Fermi velocity and net spin moment per atom for a set of crystals that contain cobalt

The calculations used PBEsol in Quantum ESPRESSO 7.5 and cover 14 crystals that contain cobalt. For each, the table gives the Fermi velocity and net spin moment per atom.

```
crystal	structure	mean Fermi velocity (×10⁵ m/s)	net moment per atom (μB)
MnCoNi2	Pmmm	1.765	0.00
ScZrMnCo	P4mm	2.666	0.15
TiVMnCo	P4mm	2.316	0.18
FeCoB2	Amm2	2.048	0.18
ScMnCoMo	P4mm	2.005	0.27
AlCo2Mo	Heusler	2.247	0.64
CoNiCuPt	Pmmm	2.302	0.72
CoCu	Cmmm	3.321	0.82
MnFeCoNi	P4mm	2.547	0.93
CoPd	Pmmn	2.983	1.08
Co3Ag	P-6m2	2.850	1.25
FeCoPdRh	Pmmm	3.226	1.44
FeCo3	Pmmm	3.249	1.83
Fe3Co	Cmmm	3.496	2.29
```

A higher Fermi velocity generally goes with a larger net spin moment per atom, although not in every case. The tendency does not hold for ScZrMnCo and AlCo2Mo. Although ScZrMnCo has a higher Fermi velocity, 2.666 ×10⁵ m/s compared with 2.247 ×10⁵ m/s, its net spin moment per atom of 0.15 μB is smaller than the 0.64 μB of AlCo2Mo. The largest net spin moment per atom in the table belongs to Fe3Co, at 2.29 μB, and the smallest net spin moment per atom to MnCoNi2, at 0.00 μB.